For 15 crystals of space group Pm that contain silicon, Young's modulus, minimum optical phonon frequency, formation energy and maximum zone-centre phonon frequency without LO shift were calculated with PET-OMat-S, using UPET. The results are tabulated below.

| crystal | Young's modulus (GPa) | min. optical phonon at Γ (cm⁻¹) | formation energy (eV/atom) | max. phonon at Γ, no LO shift (cm⁻¹) |
|---|---|---|---|---|
| Si5SnN8 | 226.21 | 107.0 | −0.834 | 1064.80 |
| ZrSiC2 | 304.12 | 96.6 | −0.258 | 881.03 |
| V3Co4NiSi4 | 209.99 | 121.1 | −0.520 | 457.24 |
| Nb3Ni3Si2GeSn | 142.59 | 77.3 | −0.344 | 454.57 |
| Ti5Nb2NiSi8 | 138.05 | 57.7 | −0.606 | 439.98 |
| Ti4CoPt3Si8 | 123.97 | 60.3 | −0.500 | 434.98 |
| Ti2Mo2Si3Ge | 181.83 | 82.9 | −0.332 | 413.51 |
| Co8Si7Ge | 214.59 | 100.1 | −0.466 | 412.43 |
| Pt5IrSi5Ge | 161.69 | 54.6 | −0.561 | 409.36 |
| TiCo2PtSi4 | 152.60 | 113.3 | −0.490 | 406.90 |
| Si7Ge8Sn | 116.81 | 42.6 | 0.048 | 395.48 |
| Pt5RuSi5Ge | 135.07 | 51.0 | −0.545 | 394.28 |
| Ni2IrSi2Ge | 183.93 | 81.5 | −0.376 | 389.51 |
| HfNiPd2Si4 | 114.15 | 80.1 | −0.406 | 367.32 |
| Co2Pd4SiGe2 | 117.14 | 71.6 | −0.391 | 354.91 |

Young's modulus ranges from 114.15 GPa for HfNiPd2Si4 to 304.12 GPa for ZrSiC2. Crystals with a higher Young's modulus mostly have a higher minimum optical phonon frequency as well. The tendency does not hold for Pt5IrSi5Ge and HfNiPd2Si4. Despite a higher Young's modulus (161.69 GPa against 114.15 GPa), Pt5IrSi5Ge has a lower minimum optical phonon frequency, 54.6 cm⁻¹ against 80.1 cm⁻¹.